Calculated band gap and effective hole mass of crystals that contain sulfur

This memo reports the band gap and effective hole mass of 6 crystals that contain sulfur. All values were calculated with PBEsol using VASP. The crystal structures used here had previously been relaxed with PBE.

```
crystal	structure	band gap (eV)	hole mass (mₑ)
Zn3Te2S	I-4m2	0.89	0.19
Tl3AsSe2S	Cm	0.84	0.44
Mg2SO4	P2/c	1.03	0.56
Cd2SO4	P2/c	1.64	0.59
AlInS3	R3c	1.32	0.67
NbVS5	Pmn2_1	0.64	1.14
```

The largest band gap in the table belongs to Cd2SO4 (1.64 eV). The smallest belongs to NbVS5 (0.64 eV). Within this set of crystals, the effective hole mass shows no evident dependence on the band gap.